# Crystals of the CdI2 type: density of states near the Fermi level and Fermi velocity

For this exercise we computed the density of states near the Fermi level and Fermi velocity of 8 crystals of the CdI2 type with LDA+SOC, using GPAW 26.7.0, and collected the results in the following table. The structures entering these calculations come from an earlier relaxation with PBE+D3(BJ). The mean atomic mass is included for comparison. It follows from the formula rather than from any calculation.

| crystal | DOS within 0.2 eV of the Fermi level (states/eV per atom) | mean Fermi velocity (×10⁵ m/s) | mean atomic mass (u) |
|---|---|---|---|
| SnTe2 | 0.55 | 9.24 | 124.6 |
| PdTe2 | 0.50 | 6.27 | 120.5 |
| HfTe2 | 0.33 | 5.07 | 144.6 |
| ZrTe2 | 0.37 | 4.94 | 115.5 |
| PtSe2 | 0.26 | 4.49 | 117.7 |
| TiTe2 | 0.51 | 4.21 | 101.0 |
| TiSe2 | 0.33 | 4.13 | 68.6 |
| MoS2 | 0.40 | 3.81 | 53.4 |

The Fermi velocity ranges from 3.81 ×10⁵ m/s for MoS2 up to 9.24 ×10⁵ m/s for SnTe2. There is a general tendency in the table for the Fermi velocity to increase as the mean atomic mass increases. Contrary to this tendency, HfTe2 has a higher mean atomic mass than SnTe2 (144.6 u against 124.6 u), while its Fermi velocity is lower (5.07 ×10⁵ m/s against 9.24 ×10⁵ m/s). Averaged over the 5 crystals that contain tellurium, the Fermi velocity comes to 5.95 ×10⁵ m/s, compared with 4.14 ×10⁵ m/s for the rest of the table.